We consider here 18 point defects in crystals that contain nitrogen, whose maximum atomic spin moment and maximum gap near the Fermi level were computed with PBE+D3 in CP2K and are listed in the table that follows. Before these calculations, the structures were relaxed using PBEsol.

\begin{tabular}{lrrrr}
\hline
crystal & crystal structure & defect & max. spin moment of an atom (μB) & max. gap near the Fermi level (eV) \\
\hline
La3Al3N2O6 & Cm & Al vacancy (4-fold site), cell of 27 atoms & 1.26 & 1.66 \\
SrSi6N8 & Imm2 & 12.5\% C & 0.77 & 1.81 \\
Si3N4 & I-43d & Si vacancy, cell of 27 atoms & 0.71 & 3.28 \\
AlN & wurtzite & Al vacancy, +2.4\% biaxial strain in the (0001) plane, cell of 47 atoms & 0.70 & 2.80 \\
SiGeSnN4 & Cm & Ge vacancy (6-fold site), cell of 27 atoms & 0.66 & 0.79 \\
GaAl3N4 & P-43m & 25\% C & 0.56 & 1.75 \\
Si3Ge3N8 & R-3m & 12.5\% C & 0.53 & 1.16 \\
Si7Ge5N16 & P1 & Sb-doped, cell of 28 atoms & 0.47 & 1.87 \\
Si2N2O & Cmc2\_1 & N vacancy, cell of 29 atoms & 0.46 & 1.70 \\
GaInN2 & Cm & N interstitial, cell of 37 atoms & 0.45 & 0.40 \\
InAlN2 & P3m1 & N interstitial, cell of 37 atoms & 0.44 & 0.57 \\
GaAlN2 & C222 & N interstitial, −1.5\% biaxial strain in the (110) plane, cell of 33 atoms & 0.43 & 1.24 \\
Si2GeN4 & Pm & 6.25\% S & 0.38 & 1.47 \\
Li4NF & I4\_1/a & F interstitial, cell of 25 atoms & 0.37 & 2.28 \\
AlBN2 & Pmc2\_1 & 12.5\% Hg & 0.32 & 3.28 \\
AlGaIn2N4 & I-4 & In vacancy (site 1 of 2), +1.5\% biaxial strain in the (001) plane, cell of 31 atoms & 0.27 & 0.25 \\
MgSiN2 & Pna2\_1 & 25\% Al & 0.18 & 3.77 \\
Mg2SiSnN4 & I-4 & Ga-doped, cell of 32 atoms & 0.18 & 2.16 \\
\hline
\end{tabular}

The maximum gap near the Fermi level does not appear to follow the maximum atomic spin moment in any consistent way here.